### Crystals of space group C2: Young's modulus and formation energy

Below are Young's modulus and formation energy of 14 crystals of space group C2, calculated with PET-OMAD-S+D3(BJ) using UPET.

```
crystal         Young's modulus (GPa)  formation energy (eV/atom)
Al3GaIn2Sb2As4                     68                      -0.154
Zn2Cd2Te3Se                        48                      -0.346
MgZn5Al4N8                         86                      -0.646
Al2Ga4PN5                         215                      -0.716
Mg3Zn3Al4N8                       178                      -0.846
Al2In4B2Sb3As5                     78                       0.069
Hf3Si3N8                          204                      -1.404
Si2GeS6                            42                      -0.584
Ga2Cu2SeS3                         85                      -0.599
AlGaInSbAs2                        68                      -0.148
Al2Ga4P5N                         126                      -0.451
AlGa3In2Sb2As4                     68                      -0.132
Al3InAs2N2                        137                      -0.587
Zr3Si3N8                          180                      -1.347
```

Of all entries, Al2Ga4PN5 has the highest Young's modulus (215 GPa) and Si2GeS6 the lowest (42 GPa). Crystals with a higher Young's modulus mostly have a lower formation energy. Al2In4B2Sb3As5 and Si2GeS6 go against this: Al2In4B2Sb3As5 has the higher Young's modulus of the two (78 GPa against 42 GPa), yet its formation energy is higher, 0.069 eV/atom against -0.584 eV/atom. The mean Young's modulus is 161 GPa among the 7 crystals that contain nitrogen and 65 GPa among the others.